Using GPAW with revPBE, we calculated the band gaps of 13 crystals that contain sulfur, and the results are collected in the table. Relaxation of the structures had been done with PBE ahead of these runs. The mean atomic mass needs no calculation beyond the formula itself.

<table>
<tr><th>crystal</th><th>structure</th><th>band gap (eV)</th><th>mean atomic mass (u)</th></tr>
<tr><td>Mn2SO4</td><td>P2/c</td><td>0.52</td><td>29.42</td></tr>
<tr><td>CaCuSO</td><td>Pmmm</td><td>0.00</td><td>37.92</td></tr>
<tr><td>VS</td><td>Pnma</td><td>0.00</td><td>41.50</td></tr>
<tr><td>MnS</td><td>Cmc2_1</td><td>1.55</td><td>43.50</td></tr>
<tr><td>NbAlCd2S6</td><td>R3</td><td>1.09</td><td>53.71</td></tr>
<tr><td>Rb4VS4</td><td>P-43m</td><td>0.00</td><td>57.89</td></tr>
<tr><td>MgCdSeS</td><td>P3m1</td><td>1.42</td><td>61.94</td></tr>
<tr><td>Rb2TaNbS6</td><td>Fm-3m</td><td>0.00</td><td>63.72</td></tr>
<tr><td>Ta3VS10</td><td>P4mm</td><td>0.00</td><td>65.31</td></tr>
<tr><td>CdS</td><td>wurtzite</td><td>1.23</td><td>72.23</td></tr>
<tr><td>Cd2SeS</td><td>R-3m</td><td>0.00</td><td>83.96</td></tr>
<tr><td>Cd2SeS</td><td>Ima2</td><td>0.80</td><td>83.96</td></tr>
<tr><td>CdPbS2</td><td>I4/mcm</td><td>0.20</td><td>95.93</td></tr>
</table>

In this set, knowing the band gap of a crystal says little about its mean atomic mass. Averaged over the 3 crystals that contain vanadium, the band gap is 0.00 eV. For the rest, it is 0.68 eV.